**Results for crystals that contain sulfur: minimum direct gap and effective hole mass**

This table gives the minimum direct gap and effective hole mass of 8 crystals that contain sulfur as calculated with MGGAC in VASP. Before these calculations, the crystal structures had been relaxed with HSE06.

```
crystal       structure  minimum direct gap (eV)  hole mass (mₑ)
ScInS2         P6_3/mmc                     1.85           0.330
CdAg2SiSe2S2         C2                     1.75           1.147
Mg5HgSe2S4         P3m1                     2.27           0.604
MgGe2SeS2        I4/mmm                     0.87           0.124
MgPb2SeS2        I4/mmm                     1.71           0.519
LiAl2AgS4           I-4                     3.95           1.725
MgSn2SeS2        I4/mmm                     1.14           0.227
Ge2Bi2S5             Cm                     1.12           0.471
```

- No crystal here exceeds LiAl2AgS4 in effective hole mass, which reaches 1.725 mₑ, and none falls below MgGe2SeS2, which comes to 0.124 mₑ.
- As a rule, where the minimum direct gap is larger, the effective hole mass is larger too.
- Compare ScInS2 with MgPb2SeS2: although ScInS2 has the larger minimum direct gap, 1.85 eV as opposed to 1.71 eV, its effective hole mass (0.330 mₑ) is smaller than that of MgPb2SeS2 (0.519 mₑ).
- The effective hole mass increases step by step in the series MgGe2SeS2 0.124 mₑ, MgSn2SeS2 0.227 mₑ, MgPb2SeS2 0.519 mₑ, in which one element descends through its group.

Not all of the crystals here are known to be makeable. Some exist only on paper, and the calculations do not settle the question.